The table below gives the volume per atom, density and band gap of 15 crystals that contain beryllium, calculated with PBE in the unnamed plane-wave code. The column for mean atomic mass requires no calculation, since it follows from the formula.

```
crystal             mean atomic mass (u)  volume per atom (Å³)  density (g/cm³)  band gap (eV)
HfBeSi (P6_3/mmc)                  71.86                14.160              8.4            0.0
BeHgS2 (P4/mmm)                    68.43                17.856              6.4            0.0
HfBe5 (P6/mmm)                     37.26                10.160              6.1            0.0
Ti2MnBe (Heusler)                  39.92                13.051              5.1            0.0
ZnBe3Te3S (R3m)                    63.41                22.024              4.8            1.8
YNbBe2Si2 (P-3m1)                  42.67                14.975              4.7            0.0
La2BeSb2Se (P-6m2)                101.55                36.464              4.6            0.4
CaBe2As2 (P-3m1)                   41.59                17.777              3.9            0.7
Be3CuO4 (Amm2)                     19.32                 8.461              3.8            0.0
ZnBe3O4 (Amm2)                     19.55                 8.611              3.8            3.6
SrBe3O4 (P-62c)                    22.33                10.399              3.6            4.1
Ca2Be4As3P (Cm)                    37.19                17.327              3.6            0.6
Be2Al3GaO8 (Pm)                    21.19                10.844              3.2            3.8
BeO (P4_2/mnm)                     12.51                 7.286              2.9            7.1
BeSO4 (F-43m)                      17.51                15.129              1.9            6.1
```

The mean band gap is 4.1 eV for the 6 crystals that contain oxygen, against 0.4 eV for the rest. The band gap and the density tend to move in opposite directions: crystals with a larger band gap mostly show a lower density. For ZnBe3Te3S and Be3CuO4 the tendency is reversed. The band gap is 1.8 eV for ZnBe3Te3S and 0.0 eV for Be3CuO4, while the density is 4.8 g/cm³ and 3.8 g/cm³, so that the density of ZnBe3Te3S is higher despite its larger band gap. Band gaps calculated with PBE are usually smaller than measured ones.